**Work function and density of states near the Fermi level for films that contain aluminium**

We calculated the work function and density of states near the Fermi level of 13 films that contain aluminium with PBE, using GPAW. The values are collected below.

```
crystal          crystal structure                     film  work function (eV)  DOS within 0.2 eV of the Fermi level (states/eV per atom)
Ti5Al9Ga6(100)                   –  10 Å, Ga at the surface               4.309                                                      0.718
MgAl2Cu(001)                  Cmcm                   14.2 Å               4.290                                                      0.382
TiAlAgRu(110)                F-43m                    8.9 Å               4.436                                                      0.841
Al2CoCu(110)                  Cmme                    4.2 Å               4.589                                                      0.767
Ti2AlC(10-10)             P6_3/mmc                    5.3 Å               4.244                                                      0.836
Al6GaIn(100)                     –  13 Å, In at the surface               3.932                                                      0.424
MnAlInCu(110)                 P4mm                    8.4 Å               4.404                                                      0.515
Al2CuRu(110)                  Cmme                    8.7 Å               4.636                                                      0.521
Al2CuAgPt(001)                   –   9 Å, Pt at the surface               4.594                                                      0.412
LaAl2Ge2(11-20)              P-3m1                    6.5 Å               3.631                                                      0.327
TiAlCoNi(110)                 P4mm                    6.3 Å               4.370                                                      0.729
Y3Al2(100)                P4_2/mnm                    4.1 Å               3.186                                                      1.329
TaAl(010)                     Cmmm                    6.3 Å               4.063                                                      0.635
```

No clear trend connects the work function with the density of states near the Fermi level here. The work function hardly separates MgAl2Cu(001) (4.290 eV) from Ti2AlC(10-10) (4.244 eV). The density of states near the Fermi level does, at 0.382 states/eV per atom against 0.836 states/eV per atom. The density of states near the Fermi level is highest for Y3Al2(100) and lowest for LaAl2Ge2(11-20), with values of 1.329 states/eV per atom and 0.327 states/eV per atom.